Degree of spin polarisation near the Fermi level and Young's modulus in crystals of three elements

For 7 crystals of three elements, we calculated the degree of spin polarisation near the Fermi level and Young's modulus with PBEsol, using VASP 6.6.1. The results are collected in the table that follows.

```
crystal              degree of spin polarisation (%)  Young's modulus (GPa)
TaCrC2 (P4/mmm)                                   46                  467.6
HfTiN2 (P-6m2)                                    13                  405.3
Mn2FeCo (Heusler)                                 76                  277.3
Mg4VN4 (P-43m)                                    99                  196.7
LuVHg (I4mm)                                      28                   89.1
TmInAu2 (Heusler)                                 82                   62.3
VWSi (half-Heusler)                                3                   24.7
```

No crystal here exceeds Mg4VN4 in degree of spin polarisation near the Fermi level, which reaches 99 %, and none falls below VWSi, at 3 %. The degree of spin polarisation near the Fermi level does not appear to follow the Young's modulus in any clear way for this set of crystals.